The table below summarises the density of states near the Fermi level, work function and mean nearest-neighbour distance of 9 films that contain copper. All values were obtained from optB88-vdW calculations performed in SIESTA.

```json
[
  {"crystal": "CoNiCu(010)", "crystal structure": "Imm2", "film": "8.8 Å", "DOS within 0.2 eV of the Fermi level (states/eV per atom)": 1.26, "work function (eV)": 4.7, "mean nearest-neighbour distance (Å)": 2.45},
  {"crystal": "TiCoCu(001)", "crystal structure": "–", "film": "9 Å, Co at the surface", "DOS within 0.2 eV of the Fermi level (states/eV per atom)": 0.97, "work function (eV)": 4.1, "mean nearest-neighbour distance (Å)": 2.39},
  {"crystal": "TiCuRu(001)", "crystal structure": "–", "film": "9 Å, Ru at the surface", "DOS within 0.2 eV of the Fermi level (states/eV per atom)": 0.84, "work function (eV)": 4.3, "mean nearest-neighbour distance (Å)": 2.51},
  {"crystal": "TiCu2(001)", "crystal structure": "–", "film": "9 Å, Cu at the surface", "DOS within 0.2 eV of the Fermi level (states/eV per atom)": 0.73, "work function (eV)": 4.5, "mean nearest-neighbour distance (Å)": 2.56},
  {"crystal": "BaCu2As2(101)", "crystal structure": "–", "film": "8 Å, As at the surface", "DOS within 0.2 eV of the Fermi level (states/eV per atom)": 0.46, "work function (eV)": 4.6, "mean nearest-neighbour distance (Å)": 2.60},
  {"crystal": "Cu4SbAs(001)", "crystal structure": "–", "film": "12 Å, As at the surface", "DOS within 0.2 eV of the Fermi level (states/eV per atom)": 0.44, "work function (eV)": 4.6, "mean nearest-neighbour distance (Å)": 2.58},
  {"crystal": "NiCu3Ag2(010)", "crystal structure": "–", "film": "11 Å, Ag at the surface", "DOS within 0.2 eV of the Fermi level (states/eV per atom)": 0.40, "work function (eV)": 4.4, "mean nearest-neighbour distance (Å)": 2.57},
  {"crystal": "Cu4SnSb(001)", "crystal structure": "–", "film": "12 Å, Sn at the surface", "DOS within 0.2 eV of the Fermi level (states/eV per atom)": 0.36, "work function (eV)": 4.4, "mean nearest-neighbour distance (Å)": 2.62},
  {"crystal": "ZnCu(110)", "crystal structure": "CsCl type", "film": "10.3 Å", "DOS within 0.2 eV of the Fermi level (states/eV per atom)": 0.34, "work function (eV)": 4.5, "mean nearest-neighbour distance (Å)": 2.54}
]
```

A larger mean nearest-neighbour distance is, for the most part, accompanied by a lower density of states near the Fermi level. Comparing BaCu2As2(101) with ZnCu(110) illustrates a departure from the trend. With a mean nearest-neighbour distance of 2.60 Å against 2.54 Å, BaCu2As2(101) might be expected to follow the pattern, yet its density of states near the Fermi level of 0.46 states/eV per atom is higher than the 0.34 states/eV per atom found for ZnCu(110).